### Worked example: elastic constant C13 and formation energy of crystals that contain oxygen

For this exercise we take 17 crystals that contain oxygen and tabulate their elastic constant C13 and formation energy. Every value was calculated with MACE-MPA-0+D3(BJ), using MACE.

| crystal | structure | C13 (GPa) | formation energy (eV/atom) |
|---|---|---|---|
| ZrHf3O8 | R-3m | 215.51 | -3.6916 |
| Zr3HfO8 | R-3m | 214.97 | -3.5839 |
| LaScO3 | P3m1 | 78.47 | -3.5782 |
| SrCaHf2O6 | P4/mmm | 80.22 | -3.5492 |
| Ba2HfTiO6 | P4/mmm | 99.78 | -3.4588 |
| La2TiPbO6 | R-3 | 52.59 | -3.0190 |
| Mg4NbAlO8 | I-4 | 72.90 | -2.8282 |
| ScInO3 | R32 | 111.19 | -2.7620 |
| Sc2GaInO6 | P-3m1 | 81.13 | -2.7027 |
| HfTiGe2O8 | I-4 | 133.38 | -2.6429 |
| ZrGeO4 | P-42_1m | 132.36 | -2.6199 |
| Ba3SnO5 | I4/mcm | 53.76 | -2.5342 |
| ScGa2InO6 | R3 | 101.51 | -2.3971 |
| Mg6TeSeO12 | R-3 | 88.00 | -2.2814 |
| Zn2Al2CdO6 | R3m | 109.51 | -2.1402 |
| MgZn4O5 | R3m | 90.15 | -1.8224 |
| Sr6SnPbO2 | P4/mmm | 26.56 | -1.6383 |

No clear tendency links the formation energies to the elastic constants C13 of these crystals.